**Band gaps for a set of crystals with the cubic perovskite structure**

Below are band gaps of 11 crystals with the cubic perovskite structure, calculated with HSE06 using VASP 6.6.1. The structures used here had earlier been relaxed with r2SCAN. The column of mean atomic mass is taken from the formulas alone.

| crystal | mean atomic mass (u) | band gap (eV) |
|---|---|---|
| CaZrO3 | 35.86 | 4.896 |
| BaZrS3 | 64.95 | 1.191 |
| CsPbBr3 | 115.96 | 2.309 |
| CsCdCl3 | 70.33 | 3.131 |
| BaCuF3 | 51.57 | 1.699 |
| CsCdF3 | 60.46 | 5.379 |
| BaNbO3 | 55.65 | 0.000 |
| ScAlO3 | 23.99 | 2.869 |
| HfPbO3 | 86.74 | 3.532 |
| BaWO3 | 73.83 | 0.000 |
| SrHfO3 | 62.82 | 5.306 |

The mean atomic mass and the band gap of these crystals vary independently, as far as the table shows. For the 4 entries that contain barium, the mean band gap comes to 0.723 eV, while the rest come to 3.917 eV.